A table of computed effective hole mass, effective electron mass and band gap for crystals that contain indium

We report the effective hole mass, effective electron mass and band gap of 7 crystals that contain indium. All values were computed with PBE in GPAW 26.7.0. All structures had been relaxed with r2SCAN before these calculations. With PBE, calculated band gaps tend to fall below measured values. Some of these crystals exist only on paper. The calculations do not show which of them can be made.

| crystal | hole mass (mₑ) | electron mass (mₑ) | band gap (eV) |
|---|---|---|---|
| InCl (rock salt) | 0.33 | 0.30 | 1.482 |
| InCdS2Cl (P2/m) | 1.09 | 0.19 | 0.617 |
| ZnGaInTe4 (I-4) | 0.21 | 0.10 | 1.014 |
| In7As2P5 (C2) | 0.07 | 0.03 | 0.311 |
| Ba2YInSe5 (Cmc2_1) | 0.51 | 0.22 | 1.215 |
| ZnInSiN3 (Cc) | 0.82 | 0.23 | 1.595 |
| AlIn2AsP2 (P3m1) | 0.15 | 0.07 | 0.654 |

The effective hole mass spans from 0.07 mₑ for In7As2P5 to 1.09 mₑ for InCdS2Cl. Crystals with a larger effective electron mass tend to have a larger effective hole mass. The trend is not strict. InCl and InCdS2Cl run against this trend. InCl has the larger effective electron mass (0.30 mₑ against 0.19 mₑ). Yet its effective hole mass is smaller (0.33 mₑ against 1.09 mₑ).